We look at the density of states near the Fermi level and Fermi velocity of 9 crystals of space group Cmmm. The numbers are calculated, not measured. The method is LDA, and the program is Elk. The atomic positions and cells had already been relaxed with r2SCAN. Unlike the other columns, the mean atomic mass is not computed. It is taken from the formula.

```
crystal  mean atomic mass (u)  DOS within 0.2 eV of the Fermi level (states/eV per atom)  mean Fermi velocity (×10⁵ m/s)
NbAl3                      43                                                      0.518                           5.201
NbRu                       97                                                      1.051                           4.035
TiAl3                      32                                                      0.568                           4.608
NbMo3                      95                                                      0.517                           7.085
TaAl3                      65                                                      0.495                           5.462
RuW                       142                                                      0.481                           4.722
TiVSi2                     39                                                      0.654                           3.237
AlAg                       67                                                      0.279                          10.626
TaRu                      141                                                      0.878                           4.438
```

Look at the density of states near the Fermi level and the Fermi velocity side by side. Where the density of states near the Fermi level is higher, the Fermi velocity is mostly lower. Compare NbMo3 with RuW. The density of states near the Fermi level of NbMo3 is higher, 0.517 states/eV per atom against 0.481 states/eV per atom. But the Fermi velocity of NbMo3 is higher, 7.085 ×10⁵ m/s against 4.722 ×10⁵ m/s. The highest density of states near the Fermi level in the table is that of NbRu. The lowest is that of AlAg.